# Point defects in crystals that contain vanadium, defect formation energy and maximum atomic spin moment

For 8 point defects in crystals that contain vanadium, defect formation energy and maximum atomic spin moment were calculated with PBEsol in VASP, and the table gives the results.

| crystal | crystal structure | defect | defect formation energy (eV) | max. spin moment of an atom (μB) |
|---|---|---|---|---|
| V6HgGe | Pm-3 | Hg-on-Ge antisite, cell of 32 atoms | 1.699 | 0.0 |
| YVO4 | I4_1/amd | V vacancy, cell of 35 atoms | 12.236 | 0.3 |
| V2MnFe | P4/mmm | Mn vacancy, cell of 31 atoms | 2.100 | 0.7 |
| VAlFeCo | F-43m | Co-on-Fe antisite, cell of 32 atoms | 0.001 | 0.8 |
| TiVO4 | P-42_1m | V-on-Ti antisite, cell of 24 atoms | 1.923 | 1.1 |
| VFe2Sn | Heusler | Sn-on-Fe antisite, cell of 32 atoms | 3.368 | 1.2 |
| VAlFe2 | Heusler | V-on-Fe antisite, cell of 32 atoms | 1.426 | 1.3 |
| Nb2VWO8 | Cmm2 | O vacancy (site 1 of 4), cell of 23 atoms | 5.835 | 1.7 |

The table shows no clear tendency connecting maximum atomic spin moment with defect formation energy. Defect formation energy ranges from 0.001 eV for the Co-on-Fe antisite in VAlFeCo to 12.236 eV for the V vacancy in YVO4.